The calculations used PBE in Quantum ESPRESSO 7.5 and cover 9 point defects in crystals that contain sulfur. For each, the table gives the density of states near the Fermi level and change in volume per atom.

```
crystal     crystal structure                      defect  DOS within 0.4 eV of the Fermi level (states/eV per atom)  change in volume (%)
Cd4Se3S                 Pm-3m                    6.25% In                                                       0.08                   0.4
CoNi2S4              I4_1/amd  Bi-doped, cell of 28 atoms                                                       0.63                   8.7
InCuSeS                  P3m1  Pb-doped, cell of 36 atoms                                                       0.19                   1.1
Rb2Sc2Bi2S             I4/mmm  Sb-doped, cell of 35 atoms                                                       0.28                  -0.4
Ni3S4                   Fd-3m                    16.7% Ga                                                       0.63                   4.1
Co3S4                   Fd-3m                    12.5% Te                                                       0.59                   4.7
Nb3S2O2                    Pm                       25% P                                                       0.46                   0.8
ZrWS2                    Pmm2                      25% Se                                                       0.61                   3.6
Cd2SeS                   R-3m   I-doped, cell of 28 atoms                                                       0.08                   2.4
```

Averaged over the 3 crystals that contain selenium, the density of states near the Fermi level is 0.12 states/eV per atom, against 0.53 states/eV per atom for the rest. There is a tendency for the change in volume per atom to be larger where the density of states near the Fermi level is higher. A departure from this pattern appears for Sb-doped Rb2Sc2Bi2S and I-doped Cd2SeS. The density of states near the Fermi level is higher for Sb-doped Rb2Sc2Bi2S (0.28 states/eV per atom) than for I-doped Cd2SeS (0.08 states/eV per atom), yet the change in volume per atom is smaller for Sb-doped Rb2Sc2Bi2S (-0.4 %) than for I-doped Cd2SeS (2.4 %).